Listed below are the band gaps of 9 crystals of space group R3, as obtained from calculations at the PBE level with VASP. The crystal structures used in these calculations had previously been relaxed with LDA. The mean atomic mass requires no calculation of the kind reported here, since it is fixed by the chemical formula. Calculations of this type leave open whether all of these crystals can be made. Several of them exist only on paper.

| crystal | mean atomic mass (u) | band gap (eV) |
|---|---|---|
| SiGe7 | 67.06 | 0.0 |
| MgHf2ZnO6 | 54.27 | 4.7 |
| Fe3OsC4 | 50.73 | 0.2 |
| Fe6RuOsC8 | 45.15 | 0.2 |
| Na2Li2Ta3NbO12 | 44.38 | 3.4 |
| MnCr3Si4 | 40.41 | 0.0 |
| NaLiTaNbO6 | 39.98 | 3.3 |
| Fe3RuC4 | 39.58 | 0.2 |
| MgZnGe2O6 | 33.09 | 3.2 |

With mean atomic mass values of 40.41 u and 39.98 u, MnCr3Si4 and NaLiTaNbO6 are almost indistinguishable in this respect, whereas their band gap values, 0.0 eV and 3.3 eV, are clearly distinct. No clear relation between mean atomic mass and band gap is apparent in this table. The 4 crystals that contain oxygen have a mean band gap of 3.6 eV, compared with 0.1 eV for the remaining ones.